### Crystals that contain molybdenum: volume per atom, phonon-limited resistivity at 300 K and Drude plasma energy

For 10 crystals that contain molybdenum, we calculated the volume per atom, phonon-limited resistivity at 300 K and Drude plasma energy with PBEsol in the unnamed plane-wave code, and the results are gathered in the table below.

| crystal | structure | volume per atom (Å³) | resistivity from phonons at 300 K (μΩ cm) | Drude plasma energy (eV) |
|---|---|---|---|---|
| MoN | WC type | 9.898 | 18.0 | 7.787 |
| VMoC | P3m1 | 11.422 | 11.1 | 5.144 |
| HfMoC | P3m1 | 13.803 | 113.0 | 2.452 |
| Ru3Mo | Cu3Au type | 13.818 | 10.5 | 7.928 |
| HfMoSi4 | P4/mmm | 14.438 | 20.3 | 4.787 |
| Pt5Mo | P-62m | 15.005 | 43.9 | 3.960 |
| TiMo3 | Fm-3m | 15.214 | 7.2 | 7.529 |
| WMo | Fd-3m | 15.522 | 6.0 | 7.714 |
| TaMo | P4/mmm | 16.377 | 7.0 | 6.876 |
| ZrMo2 | cubic Laves | 17.791 | 12.8 | 5.109 |

There is a general tendency for the phonon-limited resistivity at 300 K to be lower in crystals whose Drude plasma energy is higher. An exception appears with MoN and TaMo. The phonon-limited resistivity at 300 K of MoN is higher (18.0 μΩ cm, against 7.0 μΩ cm for TaMo), even though MoN has the higher Drude plasma energy (7.787 eV, against 6.876 eV). Ru3Mo has the highest Drude plasma energy of the table, 7.928 eV. At the other end is HfMoC, with 2.452 eV.